What follows is a table of 13 crystals of space group P3m1 with their effective electron mass and band gap, each value calculated with LDA in SIESTA 5.4.2. The geometries come from an earlier relaxation with PBE, not from these calculations.

```
crystal       electron mass (mₑ)  band gap (eV)
Ga3As2P                     0.03            0.4
Zn3HgS4                     0.11            0.7
Al6Sb2As3P                  0.13            0.3
AlGaInN3                    0.15            0.8
Y2GaN3                      0.20            0.5
MgZn3O4                     0.20            1.2
Zn3GeO4                     0.25            0.6
Al3InN4                     0.27            1.5
GaAl3N4                     0.28            3.4
KLiS2                       0.46            1.0
Mg2Pb2TeSe3                 0.65            1.5
Rb2Al2BiSbO7                0.75            3.1
TiSiC2                      0.89            1.1
```

The largest effective electron mass belongs to TiSiC2 and the smallest effective electron mass belongs to Ga3As2P, with values of 0.89 mₑ and 0.03 mₑ. The effective electron mass and the band gap broadly go together here, so that a larger effective electron mass usually comes with a larger band gap.

An example that does not follow the pattern is TiSiC2, whose effective electron mass of 0.89 mₑ exceeds the 0.28 mₑ of GaAl3N4, while the band gap of TiSiC2 (1.1 eV) is smaller than that of GaAl3N4 (3.4 eV). A further case is Y2GaN3 set against Zn3HgS4. Even though the effective electron mass of Y2GaN3 (0.20 mₑ) is larger than that of Zn3HgS4 (0.11 mₑ), its band gap is smaller, at 0.5 eV compared with 0.7 eV for Zn3HgS4. Among the crystals that contain gallium, of which there are 4, the mean effective electron mass comes to 0.17 mₑ. The other crystals have a mean of 0.41 mₑ. Keep in mind that LDA usually gives band gaps smaller than those measured.